Below are 16 films with (11-20) faces. For each, the electron affinity, band gap and ionisation energy were calculated. The calculations used r2SCAN+D3(BJ) in VASP. All structures had first been relaxed with r2SCAN.

```json
[
  {"crystal": "InBSb2(11-20)", "crystal structure": "P3m1", "film": "6.1 Å", "electron affinity (eV)": 3.87, "band gap (eV)": 0.17, "ionisation energy (eV)": 4.04},
  {"crystal": "In2SbAs(11-20)", "crystal structure": "R3m", "film": "6.7 Å", "electron affinity (eV)": 4.41, "band gap (eV)": 0.55, "ionisation energy (eV)": 4.96},
  {"crystal": "Ga2InSbAs2(11-20)", "crystal structure": "P3m1", "film": "6.4 Å", "electron affinity (eV)": 4.57, "band gap (eV)": 0.55, "ionisation energy (eV)": 5.12},
  {"crystal": "BaSrO2(11-20)", "crystal structure": "P-6m2", "film": "9.1 Å", "electron affinity (eV)": 0.87, "band gap (eV)": 1.31, "ionisation energy (eV)": 2.18},
  {"crystal": "MgGeN2(11-20)", "crystal structure": "R3m", "film": "6.4 Å", "electron affinity (eV)": 3.90, "band gap (eV)": 1.34, "ionisation energy (eV)": 5.23},
  {"crystal": "MgHgSe2(11-20)", "crystal structure": "R3m", "film": "10.7 Å", "electron affinity (eV)": 4.44, "band gap (eV)": 1.48, "ionisation energy (eV)": 5.93},
  {"crystal": "ZnCdHgTe3(11-20)", "crystal structure": "P3m1", "film": "9.0 Å", "electron affinity (eV)": 3.87, "band gap (eV)": 1.53, "ionisation energy (eV)": 5.40},
  {"crystal": "ZnHgSeS(11-20)", "crystal structure": "R3m", "film": "8.1 Å", "electron affinity (eV)": 4.36, "band gap (eV)": 1.55, "ionisation energy (eV)": 5.91},
  {"crystal": "GaInSbP(11-20)", "crystal structure": "P3m1", "film": "4.2 Å", "electron affinity (eV)": 3.82, "band gap (eV)": 1.62, "ionisation energy (eV)": 5.44},
  {"crystal": "Ca2PI(11-20)", "crystal structure": "R-3m", "film": "17.2 Å", "electron affinity (eV)": 2.24, "band gap (eV)": 1.71, "ionisation energy (eV)": 3.95},
  {"crystal": "AlGaSbAs(11-20)", "crystal structure": "R3m", "film": "4.2 Å", "electron affinity (eV)": 3.63, "band gap (eV)": 1.81, "ionisation energy (eV)": 5.43},
  {"crystal": "AlInSbP(11-20)", "crystal structure": "R3m", "film": "4.3 Å", "electron affinity (eV)": 3.59, "band gap (eV)": 1.96, "ionisation energy (eV)": 5.55},
  {"crystal": "Mg3HgSe2S2(11-20)", "crystal structure": "P3m1", "film": "8.3 Å", "electron affinity (eV)": 3.83, "band gap (eV)": 2.45, "ionisation energy (eV)": 6.28},
  {"crystal": "Zn2TeSe(11-20)", "crystal structure": "P3m1", "film": "6.3 Å", "electron affinity (eV)": 3.32, "band gap (eV)": 2.57, "ionisation energy (eV)": 5.89},
  {"crystal": "Li2HCl(11-20)", "crystal structure": "R-3m", "film": "8.3 Å", "electron affinity (eV)": 1.35, "band gap (eV)": 4.15, "ionisation energy (eV)": 5.50},
  {"crystal": "CsSbF6(11-20)", "crystal structure": "R-3", "film": "3.8 Å", "electron affinity (eV)": 3.31, "band gap (eV)": 6.50, "ionisation energy (eV)": 9.81}
]
```

The band gap is largest for CsSbF6(11-20) and smallest for InBSb2(11-20). The values are 6.50 eV and 0.17 eV. Crystals with a larger band gap mostly have a higher ionisation energy as well. Check AlGaSbAs(11-20) and MgHgSe2(11-20) for yourself. AlGaSbAs(11-20) has the larger band gap (1.81 eV, against 1.48 eV for MgHgSe2(11-20)), yet its ionisation energy (5.43 eV) is lower than that of MgHgSe2(11-20) (5.93 eV). Split the table in two. The 5 crystals that contain indium average 0.97 eV in band gap. The others average 2.40 eV.